The table below lists the electron affinity, band gap and ionisation energy of 9 films with (11-20) faces, all calculated with PW91 in GPAW. All geometries were taken from earlier relaxations with r2SCAN.

| crystal | crystal structure | film | electron affinity (eV) | band gap (eV) | ionisation energy (eV) |
|---|---|---|---|---|---|
| B3SbAs2(11-20) | P3m1 | 7.0 Å | 4.70 | 0.38 | 5.1 |
| AlInSbP(11-20) | R3m | 10.8 Å | 4.06 | 0.86 | 4.9 |
| InSb(11-20) | wurtzite | 7.0 Å | 4.05 | 0.77 | 4.8 |
| ZnSiN2(11-20) | P3m1 | 9.1 Å | 4.02 | 1.05 | 5.1 |
| Mg2SeS(11-20) | – | 8 Å, S at the surface | 3.45 | 3.04 | 6.5 |
| KCrS2(11-20) | R-3m | 7.2 Å | 3.22 | 0.19 | 3.4 |
| Zn2BeSeS2(11-20) | P3m1 | 3.7 Å | 3.06 | 3.24 | 6.3 |
| HfSiC2(11-20) | P3m1 | 8.4 Å | 2.62 | 1.22 | 3.8 |
| MgO(11-20) | wurtzite | 16.5 Å | 2.39 | 3.27 | 5.7 |

As a general tendency, where the electron affinity is larger, the band gap is smaller. Compare AlInSbP(11-20) with KCrS2(11-20). The electron affinity of AlInSbP(11-20) is larger (4.06 eV against 3.22 eV), while its band gap is larger (0.86 eV against 0.19 eV). The largest electron affinity in the table belongs to B3SbAs2(11-20), at 4.70 eV, and the smallest to MgO(11-20), at 2.39 eV. If we group together the 3 crystals that contain antimony, their electron affinities average 4.27 eV. The other crystals average 3.13 eV.